Calculated effective electron mass and effective hole mass of crystals of four elements

The data cover 7 crystals of four elements. Their effective electron mass and effective hole mass were computed in SIESTA 5.4.2 at the vdW-DF-cx level. A prior relaxation with PBE provided the structures for these calculations.

| crystal | structure | electron mass (mₑ) | hole mass (mₑ) |
|---|---|---|---|
| ZrHfTiO6 | P3m1 | 1.84 | 0.7 |
| Sc3GaB2N6 | Cm | 1.55 | 1.0 |
| LaY7H8O8 | P4mm | 0.57 | 0.6 |
| SiGe2SnO8 | Cmm2 | 0.22 | 1.4 |
| Sc2Ga2InN5 | Cm | 0.20 | 0.5 |
| Mg2Zn2Te3Se | R3m | 0.12 | 0.3 |
| Zn2CdHgS4 | P3m1 | 0.10 | 0.3 |

Crystals with a larger effective electron mass mostly have a larger effective hole mass as well. This is a tendency, and exceptions occur. ZrHfTiO6 and SiGe2SnO8 form an exception. The effective electron mass of ZrHfTiO6 is 1.84 mₑ, against 0.22 mₑ for SiGe2SnO8. The effective hole mass of ZrHfTiO6 is 0.7 mₑ, which is smaller than the 1.4 mₑ of SiGe2SnO8. Among the crystals, 3 contain oxygen. Their mean effective hole mass is 0.9 mₑ, against 0.5 mₑ for the rest.